## Calculated effective electron mass, ionisation energy and minimum direct gap of single layers

For 7 single layers, VASP calculations at the HSE06 level give the effective electron mass, ionisation energy and minimum direct gap shown below.

| crystal | electron mass (mₑ) | ionisation energy (eV) | minimum direct gap (eV) |
|---|---|---|---|
| Ge2Bi2Te5 | 0.1 | 5.360 | 1.282 |
| Ge2Bi2Se5 | 0.1 | 5.873 | 1.149 |
| Ge2Bi2S5 | 0.2 | 6.188 | 1.219 |
| MgCl2 | 0.4 | 9.230 | 7.487 |
| InBr3 | 0.6 | 8.187 | 4.269 |
| InCl3 | 0.7 | 9.187 | 5.434 |
| InI3 | 1.3 | 7.067 | 2.975 |

The ionisation energy is mostly higher where the minimum direct gap is larger. Compare Ge2Bi2Te5 with Ge2Bi2Se5. With 1.282 eV, Ge2Bi2Te5 has the larger minimum direct gap (against 1.149 eV), yet its ionisation energy of 5.360 eV is lower than the 5.873 eV of Ge2Bi2Se5. Averaged over the 3 crystals that contain germanium, the ionisation energy is 5.807 eV. Over the remaining crystals it is 8.418 eV. The highest ionisation energy belongs to MgCl2 (9.230 eV), the lowest to Ge2Bi2Te5 (5.360 eV).